**Crystals that contain cadmium and their elastic constant C11, shear modulus and elastic constant C12**

Here we collect the elastic constant C11, shear modulus and elastic constant C12 of 6 crystals that contain cadmium. The values come from calculations with PW91, run in VASP 6.6.1.

```
crystal         structure  C11 (GPa)  shear modulus (GPa)  C12 (GPa)
Li3Cd               Fm-3m      25.98                    9         22
KCdCl3   cubic perovskite      56.62                   13         18
RbCdCl3  cubic perovskite      55.57                   13         18
CsCdCl3  cubic perovskite      53.77                   14         19
CdS           zinc blende      67.46                   17         48
YCd3                Fm-3m      73.38                   22         52
```

The lowest shear modulus belongs to Li3Cd (9 GPa). The highest belongs to YCd3 (22 GPa). There is a trend between the elastic constant C11 and the shear modulus. Crystals with a higher elastic constant C11 mostly show a higher shear modulus. KCdCl3 and CsCdCl3 break the pattern. The elastic constant C11 is 56.62 GPa for KCdCl3 and 53.77 GPa for CsCdCl3. The shear modulus is 13 GPa for KCdCl3 and 14 GPa for CsCdCl3, so that of KCdCl3 is lower.